The table lists maximum shift of a host atom and defect formation energy for 14 point defects in crystals that contain tin. All values were calculated with PBEsol in GPAW 26.7.0.

```
crystal     crystal structure                                                                     defect  max. shift of a host atom (Å)  defect formation energy (eV)
Sn2Pb2SeS3                 Cm                                         S-on-Se antisite, cell of 32 atoms                           0.07                        −0.067
Si5Ge5Sn4                  Cm                                          Li interstitial, cell of 29 atoms                           0.08                         0.037
Ti2SnCN2                 P3m1                                 N vacancy (next to 6 Ti), cell of 23 atoms                           0.09                         3.885
PtSnSeS3                 Ima2                                         S-on-Pt antisite, cell of 24 atoms                           0.10                         2.457
Ba2ZrSnO6               Fm-3m                                               Zr vacancy, cell of 39 atoms                           0.15                        16.772
Si5Sn                   I-4m2                                        Si-on-Sn antisite, cell of 30 atoms                           0.17                         0.085
Si4Ge3Sn                 P3m1                                Ge vacancy (next to 4 Si), cell of 31 atoms                           0.38                         3.036
Si2Ge2SnC                P3m1                                         Ge-on-C antisite, cell of 24 atoms                           0.45                        −0.824
Si3Ge5Sn2               I-4m2                                               Sn vacancy, cell of 29 atoms                           0.49                         2.115
Si4Ge5Sn                  I-4                                           H interstitial, cell of 41 atoms                           0.50                         1.230
SnC                     I-4m2  H interstitial, −1.5% biaxial strain in the (001) plane, cell of 33 atoms                           0.59                         1.880
Sn3Se4S2                    –                   Sn-on-Se antisite (site 2 of 2), sheet, cell of 27 atoms                           0.73                         1.162
Si5Ge6Sn                 Pmm2                                          Sn interstitial, cell of 25 atoms                           1.66                         2.796
Si5Ge3Sn2                  Cm                                 Si vacancy (site 1 of 5), cell of 29 atoms                           1.84                         2.155
```

The highest defect formation energy belongs to the Zr vacancy in Ba2ZrSnO6. The lowest belongs to the Ge-on-C antisite in Si2Ge2SnC. Knowing the maximum shift of a host atom of a crystal here says little about its defect formation energy.